**Films with (11-20) faces: surface energy, minimum direct gap and electron affinity**

The table lists surface energy, minimum direct gap and electron affinity for 13 films with (11-20) faces, calculated with PBE in VASP.

| crystal | crystal structure | film | surface energy (J/m²) | minimum direct gap (eV) | electron affinity (eV) |
|---|---|---|---|---|---|
| GaIn4Sb5(11-20) | R3m | 9.3 Å | 0.34 | 0.71 | 3.865 |
| AlIn4Sb3As2(11-20) | R3m | 9.0 Å | 0.38 | 0.77 | 3.979 |
| ScAlGaN3(11-20) | P3m1 | 7.6 Å | 2.27 | 0.86 | 3.259 |
| Al2TeC(11-20) | R3m | 7.3 Å | 0.45 | 0.91 | 3.851 |
| Sn5Se3S2(11-20) | R-3m | 8.4 Å | 0.15 | 0.99 | 3.719 |
| CuAgBr2(11-20) | P3m1 | 4.2 Å | 0.04 | 1.44 | 3.619 |
| SrSnSe2(11-20) | R-3m | 8.8 Å | 0.37 | 1.57 | 2.523 |
| LuYO3(11-20) | P-3m1 | 7.2 Å | 1.39 | 2.75 | 1.771 |
| La2SO2(11-20) | P-3m1 | 4.1 Å | 0.76 | 2.99 | 1.796 |
| BeSe(11-20) | wurtzite | 7.3 Å | 0.42 | 3.22 | 2.970 |
| Cs2IF(11-20) | R-3m | 7.2 Å | 0.09 | 3.25 | 1.684 |
| MgBe3O4(11-20) | P3m1 | 4.3 Å | 0.86 | 3.69 | 2.209 |
| Li2ICl(11-20) | R-3m | 8.0 Å | 0.08 | 3.94 | 2.080 |

Li2ICl(11-20) has the largest minimum direct gap in the table, 3.94 eV. The smallest minimum direct gap, 0.71 eV, belongs to GaIn4Sb5(11-20). In most cases, the electron affinity decreases as the minimum direct gap increases. An exception: the minimum direct gap of MgBe3O4(11-20) is larger than that of LuYO3(11-20) (3.69 eV against 2.75 eV), whereas its electron affinity is larger (2.209 eV against 1.771 eV).